## Table of density of states near the Fermi level and mean nearest-neighbour distance for films with (10-10) faces

The following data cover 8 films with (10-10) faces. Their density of states near the Fermi level and mean nearest-neighbour distance were calculated with PBE, using SIESTA.

```
crystal             crystal structure                     film  DOS within 0.2 eV of the Fermi level (states/eV per atom)  mean nearest-neighbour distance (Å)
LiTiS2(10-10)                   P-3m1                   11.7 Å                                                      0.402                                 2.43
NiRu(10-10)                      R-3m                    3.8 Å                                                      2.197                                 2.48
W3Mo3Ge4P2(10-10)                   –    8 Å, P at the surface                                                      0.862                                 2.50
W3Mo3Si2Ge4(10-10)                  –   8 Å, Si at the surface                                                      0.750                                 2.51
Ru(10-10)                           –  12 Å, Ru at the surface                                                      1.219                                 2.64
ZnAl2(10-10)                CdI2 type                   12.1 Å                                                      0.349                                 2.73
GaSe(10-10)                 NiAs type                   13.3 Å                                                      0.370                                 2.75
ZrHf(10-10)                      R-3m                    6.3 Å                                                      1.274                                 3.01
```

Of the crystals listed, NiRu(10-10) has the highest density of states near the Fermi level (2.197 states/eV per atom) and ZnAl2(10-10) the lowest density of states near the Fermi level (0.349 states/eV per atom). There is no evident connection here between density of states near the Fermi level and mean nearest-neighbour distance.